This table gives mean nearest-neighbour distance, lattice parameter c, bulk modulus and formation energy for 6 crystals of space group Pnma. None of these values are measured. They come from rev-vdW-DF2 calculations carried out in VASP 6.6.1.

\begin{tabular}{lrrrr}
\hline
crystal & mean nearest-neighbour distance (Å) & c (Å) & bulk modulus (GPa) & formation energy (eV/atom) \\
\hline
HgS & 2.4028 & 4.2715 & 23 & -0.175 \\
HgSe & 2.5475 & 4.4122 & 20 & -0.103 \\
GeS & 2.4608 & 4.2763 & 32 & -0.398 \\
SnS & 2.6481 & 4.3165 & 32 & -0.600 \\
SnSe & 2.7766 & 4.4390 & 30 & -0.473 \\
GeTe & 2.9052 & 4.2646 & 29 & -0.091 \\
\hline
\end{tabular}

Crystals with a higher formation energy mostly have a lower bulk modulus, though this is a tendency and not a strict rule. GeS and SnSe go against this trend. GeS has the higher formation energy of the two (-0.398 eV/atom against -0.473 eV/atom), yet its bulk modulus (32 GPa) is higher than that of SnSe (30 GPa).